This table gives the band gap and elastic constant C13 of 6 crystals of space group P6_3/mmc. Every value was computed with PBE using SIESTA.

| crystal | band gap (eV) | C13 (GPa) |
|---|---|---|
| NaLiS | 3.03 | 19 |
| KLiS | 2.79 | 14 |
| RbLiS | 2.42 | 11 |
| CsLiS | 2.36 | 12 |
| Na2Se | 1.05 | 14 |
| La2Ir2I | 0.00 | 22 |

Between elastic constant C13 and band gap, the table shows no evident link. Among all entries, La2Ir2I shows the highest elastic constant C13 (22 GPa) and RbLiS the lowest (11 GPa).